Table: maximum atomic spin moment and gap between filled and empty levels for point defects in crystals that contain oxygen

Runs with r2SCAN in VASP 6.6.1 give the maximum atomic spin moment and gap between filled and empty levels of 7 point defects in crystals that contain oxygen shown below. A prior relaxation with PBEsol supplies the structures used here.

```
crystal     crystal structure                                                               defect  max. spin moment of an atom (μB)  gap between filled and empty levels (eV)
Ba3Zr2O7               I4/mmm                                           As-doped, cell of 24 atoms                              0.37                                      0.23
CaSO4                    Cmcm                                                              16.7% Y                              0.63                                      0.00
SiGeO4                   Cmmm                       12.5% N, +2% biaxial strain in the (001) plane                              0.63                                      1.35
CsBe2BO3F2                R32                                    Cs interstitial, cell of 37 atoms                              0.28                                      1.98
SiO2                   P3_221                                                              16.7% N                              0.58                                      1.57
AlGaIn2O6               P-6m2                                           Pb-doped, cell of 30 atoms                              0.25                                      0.00
SnSiO4                   Cmmm  Si vacancy, +2% biaxial strain in the (001) plane, cell of 23 atoms                              0.56                                      0.00
```

In this set, maximum atomic spin moments do not follow gaps between filled and empty levels in any clear way. Splitting the table gives a mean maximum atomic spin moment of 0.59 μB for the 3 crystals that contain silicon and 0.38 μB for the rest.